For 15 crystals of three elements, the minimum optical phonon frequency, maximum zone-centre phonon frequency without LO shift and volume per atom were computed at the vdW-DF-cx level with SIESTA 5.4.2. The table gives the results.

```
crystal,structure,min. optical phonon at Γ (cm⁻¹),"max. phonon at Γ, no LO shift (cm⁻¹)",volume per atom (Å³)
ScAlN2,R-3m,223.38,680.8,9.885
Li2InNi,F-43m,155.26,434.9,14.891
ScInN2,R-3m,138.63,573.4,12.105
Ta2VC3,P-6,115.31,816.5,11.072
AgAuPd2,C2/m,83.64,207.7,15.804
Ba3Mo2O7,I4/mmm,76.06,611.5,14.498
LiSbTe2,P-3m1,68.32,280.0,28.140
MgZnSe2,P3m1,55.56,297.9,25.198
ZnSnSe2,P4mm,40.89,205.2,25.035
InAlSb2,R3m,36.74,309.5,32.583
GaIn2Sb3,Imm2,36.50,209.0,33.512
NbPBr,P-6m2,30.11,300.4,19.678
CaAuAs,P6_3/mmc,-49.90,227.3,22.245
KPbCl3,cubic perovskite,-64.51,186.6,34.652
HfPN3,Amm2,-69.22,1088.2,14.416
```

Crystals with a larger volume per atom mostly have a lower maximum zone-centre phonon frequency without LO shift. Compare InAlSb2 and AgAuPd2: the volume per atom is 32.583 Å³ for InAlSb2 and 15.804 Å³ for AgAuPd2, while the maximum zone-centre phonon frequency without LO shift is 309.5 cm⁻¹ and 207.7 cm⁻¹. Against the tendency, the maximum zone-centre phonon frequency without LO shift of InAlSb2 is higher. No crystal in the table exceeds the volume per atom of KPbCl3, and none falls below that of ScAlN2. The phonon table lists imaginary frequencies as negative values. Any such value shows that the structure in its present form is not stable.